**Calculated density of states near the Fermi level, change in volume per atom and distance to the site's neighbours of point defects in crystals that contain niobium**

For 9 point defects in crystals that contain niobium, the density of states near the Fermi level, change in volume per atom and distance to the site's neighbours were calculated with PBEsol. The calculations were performed with VASP 6.6.1, and the results are collected in the table.

| crystal | crystal structure | defect | DOS within 0.4 eV of the Fermi level (states/eV per atom) | change in volume (%) | mean distance to neighbours (Å) |
|---|---|---|---|---|---|
| NbSbTe4 | P2/m | Mo-doped, cell of 24 atoms | 0.53 | −1.17 | 2.732 |
| Nb3Sn | Pm-3n | Al-doped, cell of 32 atoms | 1.17 | −0.75 | 2.866 |
| Hf3NbN4 | C2/m | 16.7% Na | 0.22 | 0.11 | 2.307 |
| Nb2AlCu | Pmmm | 12.5% Zn, +1% biaxial strain in the (001) plane | 0.64 | 0.44 | 2.819 |
| Ta2NbC3 | P-6m2 | B-doped, cell of 36 atoms | 0.41 | 0.54 | 2.194 |
| NbRh | P4/mmm | Zr-doped, cell of 32 atoms | 0.85 | 0.74 | 2.840 |
| TiNbN2 | P3m1 | 12.5% C | 0.64 | 1.35 | 2.027 |
| Ti2NbN3 | Immm | 25% W, −2% biaxial strain in the (010) plane | 0.38 | 1.77 | 2.137 |
| Nb4Al2CN | P-3m1 | 6.25% Sb | 0.46 | 1.81 | 2.588 |

The distances to the site's neighbours and densities of states near the Fermi level in the table are broadly correlated: crystals with a larger distance to the site's neighbours mostly show a higher density of states near the Fermi level. Counter to this tendency, the density of states near the Fermi level of Hf3NbN4 with 16.7% Na (0.22 states/eV per atom) is lower than that of TiNbN2 with 12.5% C (0.64 states/eV per atom), even though the distance to the site's neighbours of Hf3NbN4 with 16.7% Na is larger (2.307 Å vs 2.027 Å).

The distance to the site's neighbours is largest for Al-doped Nb3Sn (2.866 Å) and smallest for TiNbN2 with 12.5% C (2.027 Å). The mean distance to the site's neighbours amounts to 2.265 Å for the 4 crystals that contain nitrogen and to 2.690 Å for all other crystals in the table.